**Crystals of space group Fd-3m compared by maximum zone-centre phonon frequency without LO shift, density of states near the Fermi level, minimum optical phonon frequency and lattice parameter a**

For 6 crystals of space group Fd-3m, the maximum zone-centre phonon frequency without LO shift, density of states near the Fermi level, minimum optical phonon frequency and lattice parameter a listed here come from calculations with PBE, carried out in SIESTA 5.4.2.

| crystal | max. phonon at Γ, no LO shift (cm⁻¹) | DOS within 0.2 eV of the Fermi level (states/eV per atom) | min. optical phonon at Γ (cm⁻¹) | a (Å) |
|---|---|---|---|---|
| LiAl | 380 | 0.18 | 275.9 | 6.368 |
| CdCu | 179 | 0.26 | 131.2 | 6.370 |
| ZnCd | 131 | 0.34 | 102.6 | 6.610 |
| LiCd | 335 | 0.33 | 114.9 | 6.700 |
| CdAg | 143 | 0.25 | 107.9 | 6.724 |
| MgCd | 242 | 0.37 | 93.2 | 6.982 |

As a rule, crystals with a higher density of states near the Fermi level here have a lower minimum optical phonon frequency, though the pattern is not without exceptions. Not every crystal follows suit. Although CdCu exceeds CdAg in density of states near the Fermi level, with 0.26 states/eV per atom against 0.25 states/eV per atom, its minimum optical phonon frequency of 131.2 cm⁻¹ is higher than that of CdAg, which is 107.9 cm⁻¹.